For 8 films with (110) faces, the surface energy and mean nearest-neighbour distance were computed at the SevenNet-l3i5 level in SevenNet 0.13.0 and are listed here.

| crystal | crystal structure | film | surface energy (J/m²) | mean nearest-neighbour distance (Å) |
|---|---|---|---|---|
| TaW3(110) | Fm-3m | 4.5 Å | 2.962 | 2.672 |
| MoSiGe(110) | I4mm | 11.5 Å | 1.369 | 2.598 |
| Cu3Pt(110) | Pmmm | 6.5 Å | 1.386 | 2.567 |
| Hf2NiRu(110) | Heusler | 4.5 Å | 1.047 | 2.537 |
| Ir(110) | fcc | 4.1 Å | 2.742 | 2.514 |
| TiTaSi4(110) | F222 | 6.2 Å | 2.290 | 2.505 |
| FeCo2Si(110) | Heusler | 7.8 Å | 1.720 | 2.377 |
| CdO(110) | rock salt | 5.1 Å | 1.243 | 2.316 |

The largest mean nearest-neighbour distance in the table was found for TaW3(110), at 2.672 Å. The smallest mean nearest-neighbour distance was that of CdO(110), at 2.316 Å. No clear trend linked the mean nearest-neighbour distance to the surface energy in this set of crystals.